### Crystals that contain sulfur compared by band gaps

This entry covers 10 crystals that contain sulfur. Their band gaps were calculated with PBE0, using VASP 6.6.1. The crystal structures had been relaxed with PBE before these calculations. The mean atomic mass is not a calculated result. It follows from the formula.

<table>
<tr><th>crystal</th><th>mean atomic mass (u)</th><th>band gap (eV)</th></tr>
<tr><td>MgAu2SiS4 (Pmn2_1)</td><td>71.8</td><td>3.49</td></tr>
<tr><td>ZnCdSeS (I2_12_12_1)</td><td>72.2</td><td>2.72</td></tr>
<tr><td>HfTi2SnS8 (C222)</td><td>54.1</td><td>1.81</td></tr>
<tr><td>HfSO5 (Pnma)</td><td>41.5</td><td>6.52</td></tr>
<tr><td>Al5AuS8 (F-43m)</td><td>42.0</td><td>2.75</td></tr>
<tr><td>Mg3AlBS6 (Pmn2_1)</td><td>27.6</td><td>4.37</td></tr>
<tr><td>Na2S (P6_3/mmc)</td><td>26.0</td><td>3.36</td></tr>
<tr><td>Zn2CdS3 (Cmc2_1)</td><td>56.6</td><td>3.54</td></tr>
<tr><td>Zn3Hg2Se2S3 (R3m)</td><td>85.1</td><td>1.52</td></tr>
<tr><td>Cd7Te4Se2S (Cm)</td><td>106.2</td><td>1.78</td></tr>
</table>

- Sorting by mean atomic mass roughly sorts by band gap in the opposite direction. The match is not exact.
- MgAu2SiS4 and HfTi2SnS8 do not fit the tendency. The mean atomic mass is 71.8 u for MgAu2SiS4 and 54.1 u for HfTi2SnS8. The band gap is 3.49 eV for MgAu2SiS4 and 1.81 eV for HfTi2SnS8, so the band gap of MgAu2SiS4 is larger.
- The band gap ranges from 1.52 eV for Zn3Hg2Se2S3 to 6.52 eV for HfSO5.